We calculated the density and volume per atom of 14 crystals of space group I4/mmm with PBE, using VASP 6.6.1, and collected the results in the table below. Values of the mean atomic mass were taken from the formula of each crystal rather than from the calculations.

\begin{tabular}{lrrr}
\hline
crystal & density (g/cm³) & volume per atom (Å³) & mean atomic mass (u) \\
\hline
Al3Au & 6.91 & 16.70 & 69.5 \\
Bi2As & 9.82 & 27.78 & 164.3 \\
Na2C & 1.73 & 18.51 & 19.3 \\
ReBi2 & 12.95 & 25.82 & 201.4 \\
CaS & 2.67 & 22.47 & 36.1 \\
Al4Ni & 3.47 & 15.94 & 33.3 \\
CaBe3 & 2.02 & 13.83 & 16.8 \\
GaSb2 & 6.69 & 25.91 & 104.4 \\
Bi4O & 9.29 & 30.47 & 170.4 \\
AlH4 & 1.19 & 8.66 & 6.2 \\
LiPr3N2 & 5.21 & 24.31 & 76.3 \\
AlIn2Sb2As & 5.17 & 30.81 & 95.8 \\
Ca2Se & 2.95 & 29.84 & 53.0 \\
Hf & 13.20 & 22.45 & 178.5 \\
\hline
\end{tabular}

The largest volume per atom in the table was found for AlIn2Sb2As, at 30.81 Å³, and the smallest for AlH4, at 8.66 Å³. In general, a larger volume per atom went together with a higher mean atomic mass, although not in every case. The comparison of Ca2Se with Hf ran counter to this: a volume per atom of 29.84 Å³ against 22.45 Å³ came with a mean atomic mass of 53.0 u against 178.5 u, so the mean atomic mass of Ca2Se was lower. A further exception was found for AlIn2Sb2As and ReBi2: AlIn2Sb2As had the larger volume per atom (30.81 Å³ against 25.82 Å³), yet its mean atomic mass of 95.8 u was lower than the 201.4 u of ReBi2. For the 3 crystals that contain bismuth, the mean volume per atom came to 28.02 Å³. For the remaining crystals it came to 20.86 Å³. The crystals ReBi2 and GaSb2 had nearly the same volume per atom (25.82 Å³ and 25.91 Å³) but clearly different values of mean atomic mass (201.4 u and 104.4 u).